Volume per atom, elastic constant C11, net spin moment per atom and elastic constant C12 across crystals that contain silicon

For 6 crystals that contain silicon, the volume per atom, elastic constant C11, net spin moment per atom and elastic constant C12 were calculated with PBEsol using the unnamed code, and the results are collected below. Calculations of this kind do not show whether all of these crystals can actually be made, and some of them exist only on paper.

```
crystal            volume per atom (Å³)  C11 (GPa)  net moment per atom (μB)  C12 (GPa)
MnCoIrSi (F-43m)                   12.1      326.4                     1.250        218
MnFePdSi (F-43m)                   12.3      269.1                     1.233        184
Mn3Si (P6_3/mmc)                   10.9      271.1                     0.979        171
MnFe2Si (Heusler)                  10.5      284.5                     0.750        255
Cu6SiO8 (F-43m)                    14.7       29.8                     0.330         38
Sr2MnSiO6 (P-3m1)                  11.8      185.1                     0.300         60
```

- The elastic constant C11 mostly rises along with the elastic constant C12.
- It does not hold for MnFePdSi and Mn3Si. Here the crystal with the higher elastic constant C12, MnFePdSi (184 GPa against 171 GPa), is also the one whose elastic constant C11 is lower (269.1 GPa against 271.1 GPa).
- MnFe2Si has the highest elastic constant C12 in the table, at 255 GPa, and Cu6SiO8 the lowest, at 38 GPa.